For this screening we calculated the density and mean nearest-neighbour distance of 13 crystals of space group P6_422 using PET-MAD-S 1.6 as implemented in UPET 0.3.1, and the results are collected in the table. The mean atomic mass listed for each crystal is fixed by its formula and is not an outcome of the calculations.

```
crystal,mean atomic mass (u),density (g/cm³),mean nearest-neighbour distance (Å)
TaIr2,188.46,19.982,2.6887
TaAg2,132.23,12.680,2.8030
TaRu2,127.70,13.807,2.6290
CdTe,120.00,6.352,2.8706
ZnTe,96.49,6.172,2.6930
TaSi2,79.04,9.226,2.5656
TaAl2,78.30,7.907,2.7170
MgTe,75.95,4.179,2.8365
NbCu2,73.33,8.616,2.5742
NbSi2,49.69,5.701,2.5750
ZnS,48.72,4.562,2.3737
ZnO,40.69,6.390,2.0035
VSi2,35.70,4.795,2.4645
```

The largest mean nearest-neighbour distance belongs to CdTe and the smallest mean nearest-neighbour distance to ZnO, with 2.8706 Å and 2.0035 Å respectively. Sorting the table by mean nearest-neighbour distance shows that the mean atomic mass mostly increases along with it, in the sense that a larger mean nearest-neighbour distance tends to go with a higher mean atomic mass. Not every crystal fits, though. MgTe has a mean nearest-neighbour distance of 2.8365 Å against 2.6290 Å for TaRu2, but its mean atomic mass, at 75.95 u, is lower than the 127.70 u of TaRu2. The same happens with CdTe and TaIr2. Although CdTe has the larger mean nearest-neighbour distance of the two (2.8706 Å versus 2.6887 Å), its mean atomic mass is lower, with 120.00 u for CdTe against 188.46 u for TaIr2. The mean nearest-neighbour distance hardly separates TaIr2 from TaAl2 (2.6887 Å against 2.7170 Å), while the mean atomic mass does, at 188.46 u and 78.30 u.